**Product of resistivity and mean free path, density and Drude plasma energy of crystals of space group P4/mmm**

Unnamed-code calculations at the r2SCAN level were carried out for 7 crystals of space group P4/mmm, and the resulting product of resistivity and mean free path, density and Drude plasma energy are tabulated below. No calculation is required for the mean atomic mass, which is determined by the formula.

| crystal | mean atomic mass (u) | resistivity × mean free path (×10⁻¹⁶ Ω m²) | density (g/cm³) | Drude plasma energy (eV) |
|---|---|---|---|---|
| WMoGe4 | 95.1 | 47.70 | 10.49 | 2.4 |
| Ti3Ru2Mo | 73.6 | 9.15 | 8.24 | 5.6 |
| Al3Ni2Pt | 65.6 | 8.48 | 8.61 | 6.8 |
| V3Mo | 62.2 | 4.44 | 7.48 | 7.3 |
| Ti3AlCu2 | 49.6 | 9.82 | 5.60 | 4.3 |
| NiPdSi4 | 46.2 | 13.55 | 5.31 | 5.4 |
| ZrTiC2 | 40.8 | 28.36 | 5.78 | 3.3 |

The Drude plasma energy is mostly lower where the product of resistivity and mean free path is larger. Against this trend, the Drude plasma energy of NiPdSi4 (5.4 eV) is higher than that of Ti3AlCu2 (4.3 eV), even though the product of resistivity and mean free path of NiPdSi4 (13.55 ×10⁻¹⁶ Ω m²) is larger than that of Ti3AlCu2 (9.82 ×10⁻¹⁶ Ω m²). The largest product of resistivity and mean free path in the table is found for WMoGe4 (47.70 ×10⁻¹⁶ Ω m²), the smallest for V3Mo (4.44 ×10⁻¹⁶ Ω m²).